The following formation energy, basal-plane Drude plasma energy and basal-plane product of resistivity and mean free path values were obtained from VASP calculations with PBEsol. The set comprised 6 crystals that contain palladium.

```
crystal           formation energy (eV/atom)  basal-plane Drude plasma energy (eV)  basal-plane product of resistivity and mean free path (×10⁻¹⁶ Ω m²)
ZnCu3Pd2 (P-3m1)                      -0.161                                   7.1                                                                 8.16
NiPdPt (P3m1)                         -0.008                                   7.1                                                                 4.75
Co4Pd (I4/mmm)                         0.059                                   6.8                                                                 4.96
GaAuPdSb (P3m1)                       -0.310                                   6.5                                                                11.66
CoPd (WC type)                         0.106                                   6.5                                                                 6.60
Nb2Pd (P4/nmm)                        -0.230                                   5.3                                                                 8.41
```

As a rule, where the basal-plane product of resistivity and mean free path was larger, the formation energy was lower. Against the tendency, CoPd shows a larger basal-plane product of resistivity and mean free path than NiPdPt (6.60 ×10⁻¹⁶ Ω m² vs. 4.75 ×10⁻¹⁶ Ω m²), while its formation energy is higher (0.106 eV/atom vs. -0.008 eV/atom). The highest formation energy in the table belonged to CoPd, at 0.106 eV/atom, and the lowest to GaAuPdSb, at -0.310 eV/atom.